Crystals of space group P3m1 that contain nitrogen: band gaps

The table below lists the band gaps of 8 crystals of space group P3m1 that contain nitrogen, calculated at the B3LYP level with VASP. The crystal structures were relaxed beforehand with r2SCAN. The mean atomic mass column comes from the formula alone and involves no calculation.

| crystal | band gap (eV) | mean atomic mass (u) |
|---|---|---|
| Al2BN3 | 6.348 | 17.80 |
| Sc2BN3 | 3.327 | 23.79 |
| Al5InN6 | 3.106 | 27.81 |
| Al2InBN4 | 2.826 | 29.45 |
| Ga2InBN4 | 2.484 | 40.14 |
| Sc2InBN4 | 2.424 | 33.95 |
| Ga5InN6 | 2.398 | 45.62 |
| In2BN3 | 1.677 | 47.08 |

The data suggest that the band gap is generally smaller for crystals with a higher mean atomic mass. Compare Ga2InBN4 with Sc2InBN4: mean atomic mass 40.14 u against 33.95 u, band gap 2.484 eV against 2.424 eV. Here the higher mean atomic mass comes with a larger band gap, contrary to the tendency. For band gap, the extremes are Al2BN3 at 6.348 eV and In2BN3 at 1.677 eV, the former being the largest and the latter the smallest in the table.

Calculations of this kind do not show whether all of these crystals can be made, and some exist only on paper.